Below you'll find density of states near the Fermi level and density for 10 crystals that contain titanium. These are calculated values (PBEsol, run in VASP). The mean atomic mass is taken from the formula, not from any of the calculations.

```
crystal    structure  mean atomic mass (u)  DOS within 0.2 eV of the Fermi level (states/eV per atom)  density (g/cm³)
HfTi3N4         R-3m                 47.26                                                        0.4             7.98
HfTi3CN3        P4mm                 47.02                                                        0.3             7.75
HfTi4CN4        Imm2                 43.80                                                        0.4             7.35
TiMoH           Amm2                 48.27                                                        0.7             7.06
TiTaGe        I4/mmm                100.48                                                        0.6            10.00
Ti2SiGe3        P3m1                 56.95                                                        0.5             4.97
TiGa5Cu2      I4/mmm                 65.45                                                        0.3             7.66
TiCoNiSi6       P3m1                 37.11                                                        0.3             4.45
Ti4AsC         I-4m2                 46.40                                                        0.9             4.77
Ti2PbC      P6_3/mmc                 78.74                                                        0.5             8.59
```

At the top end for density is TiTaGe with 10.00 g/cm³. At the bottom is TiCoNiSi6 with 4.45 g/cm³. As a rule, a higher mean atomic mass goes along with a higher density in this table, though it doesn't hold for every pair. It doesn't hold for Ti2SiGe3 and HfTi3CN3. With 56.95 u against 47.02 u, Ti2SiGe3 has the higher mean atomic mass of the two, yet its density (4.97 g/cm³) is lower than that of HfTi3CN3 (7.75 g/cm³). For Ti2SiGe3 the atoms are heavier than for HfTi3CN3, but the volume per atom is larger as well (19.03 Å³ against 10.07 Å³). Density is the ratio of mass to volume, and here the volume wins, so Ti2SiGe3 ends up less dense. The same thing happens with TiGa5Cu2 and HfTi3N4. The mean atomic mass of TiGa5Cu2 is higher than that of HfTi3N4 (65.45 u vs. 47.26 u), yet its density is lower (7.66 g/cm³ vs. 7.98 g/cm³). The explanation for TiGa5Cu2 being less dense than HfTi3N4, despite its heavier atoms, is space. Each atom in TiGa5Cu2 takes up 14.18 Å³, compared with 9.84 Å³ in HfTi3N4, and density is mean atomic mass over volume per atom. Compare HfTi3N4 (mean atomic mass 47.26 u, density 7.98 g/cm³) with Ti4AsC (mean atomic mass 46.40 u, density 4.77 g/cm³): close in the first, clearly apart in the second. One caveat: these calculations say nothing about whether every crystal here can be made, and some are purely hypothetical.